### Calculated basal-plane product of resistivity and mean free path, basal-plane Drude plasma energy and density of states near the Fermi level of crystals of space group P6/mmm

The table lists the calculated basal-plane product of resistivity and mean free path, basal-plane Drude plasma energy and density of states near the Fermi level of 6 crystals of space group P6/mmm, obtained at the r2SCAN level with the unnamed code. All crystal structures had been relaxed beforehand using PBEsol. The mean atomic mass in the table was not a result of the calculations. It followed directly from the chemical formula.

| crystal | basal-plane product of resistivity and mean free path (×10⁻¹⁶ Ω m²) | basal-plane Drude plasma energy (eV) | mean atomic mass (u) | DOS within 0.2 eV of the Fermi level (states/eV per atom) |
|---|---|---|---|---|
| YPt5 | 12.89 | 4.77 | 177 | 0.63 |
| YGa2 | 14.00 | 5.16 | 76 | 0.36 |
| VB2 | 7.87 | 5.87 | 24 | 0.37 |
| VAl2 | 12.18 | 3.65 | 35 | 0.91 |
| YCu5 | 13.49 | 4.90 | 68 | 0.52 |
| VGa2 | 16.59 | 3.41 | 63 | 0.68 |

Broadly, the crystals with the higher densities of states near the Fermi level were those with the lower basal-plane Drude plasma energies. One exception was VB2 compared with YGa2. Its density of states near the Fermi level was higher, at 0.37 states/eV per atom versus 0.36 states/eV per atom, but its basal-plane Drude plasma energy, at 5.87 eV, was higher than the 5.16 eV of YGa2. The series VB2 5.87 eV, VAl2 3.65 eV, VGa2 3.41 eV replaced one element by the next one down its group, and the basal-plane Drude plasma energy dropped with each step. No crystal in the table exceeded the basal-plane Drude plasma energy of VB2, which came to 5.87 eV, and none fell below the 3.41 eV of VGa2.